The table below lists formation energy and volume per atom for 13 crystals of space group Pmm2, all calculated with PET-OMAD-S in UPET 0.3.1.

\begin{tabular}{lrr}
\hline
crystal & formation energy (eV/atom) & volume per atom (Å³) \\
\hline
SrCaPI & -1.1509 & 41.279 \\
GaIn3SbAs3 & -0.1628 & 28.302 \\
SiGe2Pb & 0.2348 & 26.028 \\
AlGa2InSbAs3 & -0.2419 & 25.360 \\
Ga3As2P & -0.3376 & 21.799 \\
Al2InAuP4 & -0.2135 & 21.577 \\
Lu2Al3In3 & -0.3395 & 20.722 \\
MgHf2Nb & 0.1812 & 20.195 \\
SnGeSiC & 0.4186 & 18.133 \\
Si11C & 0.0854 & 18.064 \\
ScGa2Mo & -0.2287 & 16.602 \\
ZrTi3Si8 & -0.6866 & 14.511 \\
TaNb5N6 & -1.3566 & 10.663 \\
\hline
\end{tabular}

For TaNb5N6 the formation energy is −1.3566 eV/atom, the lowest in the set, whereas SnGeSiC reaches 0.4186 eV/atom, the highest. In this table, formation energy and volume per atom don't appear to be related in any clear way.